A look at distance to the site's neighbours, density of states near the Fermi level and change in volume per atom in point defects in crystals that contain tungsten

Each of the 12 point defects in crystals that contain tungsten in this table comes with its distance to the site's neighbours, density of states near the Fermi level and change in volume per atom, as calculated with PBEsol in VASP.

| crystal | crystal structure | defect | mean distance to neighbours (Å) | DOS within 0.4 eV of the Fermi level (states/eV per atom) | change in volume (%) |
|---|---|---|---|---|---|
| AlW3C2 | P6_3/mmc | 5.56% Cr | 1.957 | 0.614 | -0.67 |
| TaW2N3 | Amm2 | 6.67% C, −1.5% biaxial strain in the (100) plane | 2.163 | 0.392 | -0.23 |
| Ti3WSi4 | Pmm2 | Mn-doped, cell of 32 atoms | 2.690 | 0.570 | -1.31 |
| Ta2W2Mo | R3m | Ti-doped, cell of 35 atoms | 2.776 | 0.587 | 0.11 |
| W3MoSi7Ge | Pm | 7.14% Al | 2.649 | 0.217 | 0.67 |
| WMoN2 | P6_3/mmc | 12.5% Sb | 2.301 | 0.410 | 2.27 |
| WC | WC type | Cl-doped, cell of 36 atoms | 2.307 | 0.137 | 1.98 |
| TiWC | P3m1 | Mg-doped, cell of 27 atoms | 2.207 | 0.494 | 0.48 |
| WSi2 | I4/mmm | Cr-doped, cell of 27 atoms | 2.567 | 0.143 | -1.21 |
| WSiGe | I4mm | Ga-doped, cell of 27 atoms | 2.669 | 0.213 | 0.00 |
| Ta2WMo2C5 | P3m1 | Bi-doped, cell of 40 atoms | 2.415 | 0.402 | 2.34 |
| Al4CuW | Cmme | Ni-doped, cell of 36 atoms | 2.544 | 0.426 | 0.49 |

Sorting the crystals by change in volume per atom does not bring any clear order to their densities of states near the Fermi level. On average, the density of states near the Fermi level is 0.286 states/eV per atom for the 4 crystals that contain silicon and 0.433 states/eV per atom for the others.